The table below lists outward shift of the neighbours and maximum shift of a host atom for 7 point defects in crystals that contain gallium, all calculated with PET-OMat-S in UPET 0.3.1.

\begin{tabular}{lrrrr}
\hline
crystal & crystal structure & defect & mean outward shift of neighbours (Å) & max. shift of a host atom (Å) \\
\hline
GaGeTe & – & Te vacancy, sheet, cell of 23 atoms & -0.16 & 0.51 \\
GaInAsP & Pmm2 & Ga vacancy (site 2 of 3), cell of 23 atoms & -0.09 & 0.13 \\
Al7GaP2N6 & Cm & N vacancy (site 5 of 6), cell of 31 atoms & -0.01 & 0.17 \\
AlGa2In3P6 & P31m & P-on-Ga antisite, cell of 36 atoms & 0.02 & 0.18 \\
LiGaPd2 & Heusler & Pd-on-Li antisite, cell of 32 atoms & 0.07 & 0.07 \\
Al2GaInS6 & R3 & In-on-Al antisite (site 1 of 2), cell of 30 atoms & 0.14 & 0.19 \\
Al2Ga3Sb3As2 & R3m & Sb-on-Al antisite (next to 4 Sb), cell of 30 atoms & 0.26 & 0.28 \\
\hline
\end{tabular}

In this table, maximum shift of a host atom and outward shift of the neighbours don't show any clear relation. Of all crystals in the table, the Sb-on-Al antisite in Al2Ga3Sb3As2 has the largest outward shift of the neighbours (0.26 Å) and the Te vacancy in GaGeTe the smallest outward shift of the neighbours (-0.16 Å). Splitting the table: the 4 crystals that contain aluminium average 0.10 Å in outward shift of the neighbours, the rest -0.06 Å.